## Data memo: density of states near the Fermi level, mean nearest-neighbour distance and formation energy of crystals that contain cobalt

For each of 8 crystals that contain cobalt, the density of states near the Fermi level, mean nearest-neighbour distance and formation energy were calculated with AM05 using SIESTA and are given in the table below.

```
crystal      structure  DOS within 0.2 eV of the Fermi level (states/eV per atom)  mean nearest-neighbour distance (Å)  formation energy (eV/atom)
MnFe4Co3        P4/mmm                                                       0.96                                 2.41                      0.0271
CoPt3SiGe3          Pm                                                       0.31                                 2.41                     -0.4727
CoNi3Si2Ge2         Pm                                                       0.29                                 2.30                     -0.4500
Fe4Co3Pt        P4/mmm                                                       0.72                                 2.44                     -0.0419
CoNi3SiGe3          Pm                                                       0.30                                 2.31                     -0.3926
CoMo         CsCl type                                                       1.79                                 2.56                      0.2918
CoPd3SiGe3          Pm                                                       0.29                                 2.41                     -0.4517
Co2NCl            P3m1                                                       1.09                                 1.90                     -0.0741
```

As a rule, the formation energy is higher for the crystals whose density of states near the Fermi level is higher. Compare CoPt3SiGe3 and CoNi3Si2Ge2. The density of states near the Fermi level is 0.31 states/eV per atom for CoPt3SiGe3 and 0.29 states/eV per atom for CoNi3Si2Ge2, and the formation energy is -0.4727 eV/atom for CoPt3SiGe3 and -0.4500 eV/atom for CoNi3Si2Ge2. The crystal with the higher density of states near the Fermi level thus has the lower formation energy, against the tendency. For CoNi3SiGe3 0.30 states/eV per atom, CoPd3SiGe3 0.29 states/eV per atom, CoPt3SiGe3 0.31 states/eV per atom, where one element moves down its group, the density of states near the Fermi level rises at some steps and falls at others.